For 8 films with (10-10) faces, the table gives the work function and density of states near the Fermi level as rev-vdW-DF2 calculations in VASP yield them. The crystal structures rest on a relaxation with PBEsol, carried out before the present calculations.

| crystal | crystal structure | film | work function (eV) | DOS within 0.2 eV of the Fermi level (states/eV per atom) |
|---|---|---|---|---|
| Y3Ga3Au2Pt4(10-10) | – | 11 Å, Au at the surface | 3.93 | 0.561 |
| TiSe(10-10) | NiAs type | 8.7 Å | 4.10 | 1.221 |
| TaMoN2(10-10) | P-3m1 | 9.9 Å | 4.51 | 0.407 |
| Mg2Zn3(10-10) | – | 11 Å, Mg at the surface | 3.83 | 0.320 |
| Zn3Pb2(10-10) | – | 11 Å, Pb at the surface | 3.89 | 0.328 |
| NbN(10-10) | NiAs type | 5.1 Å | 3.83 | 0.800 |
| HfTaC2(10-10) | R-3m | 5.5 Å | 4.44 | 0.570 |
| Zn(10-10) | – | 11 Å, Zn at the surface | 4.46 | 0.278 |

Of all entries, TiSe(10-10) shows the highest density of states near the Fermi level (1.221 states/eV per atom), while Zn(10-10) shows the lowest (0.278 states/eV per atom). Across the table, the work function and the density of states near the Fermi level appear unrelated. Of the crystals in the table, 3 contain zinc. Their mean density of states near the Fermi level is 0.309 states/eV per atom, against 0.712 states/eV per atom for the remainder.